### Calculated minimum direct gaps for crystals that contain nitrogen

For 6 crystals that contain nitrogen, the minimum direct gaps were calculated with DD-r2SCANH using VASP 6.6.1, and the results are collected in the table. The calculations started from crystal structures that had been relaxed with r2SCAN+rVV10. The column for mean atomic mass was filled in from the formulas, not from the calculations.

```json
[
  {"crystal": "BN (zinc blende)", "minimum direct gap (eV)": 11.454, "mean atomic mass (u)": 12.41},
  {"crystal": "NaCNO (Cm)", "minimum direct gap (eV)": 8.854, "mean atomic mass (u)": 16.25},
  {"crystal": "BN (R3m)", "minimum direct gap (eV)": 7.255, "mean atomic mass (u)": 12.41},
  {"crystal": "BN (P-6m2)", "minimum direct gap (eV)": 6.895, "mean atomic mass (u)": 12.41},
  {"crystal": "CuCNO (Cm)", "minimum direct gap (eV)": 5.350, "mean atomic mass (u)": 26.39},
  {"crystal": "AgCNO (Cm)", "minimum direct gap (eV)": 4.972, "mean atomic mass (u)": 37.47}
]
```

A larger minimum direct gap tended to go with a lower mean atomic mass in this set. Against this tendency, NaCNO had a larger minimum direct gap than BN (P-6m2) (8.854 eV against 6.895 eV) but a mean atomic mass that was higher (16.25 u against 12.41 u). In this set, the minimum direct gap was largest for BN (zinc blende), with 11.454 eV, and smallest for AgCNO, with 4.972 eV. Averaged over the 3 crystals that contain boron, the minimum direct gap was 8.535 eV. For the other crystals, the mean was 6.392 eV.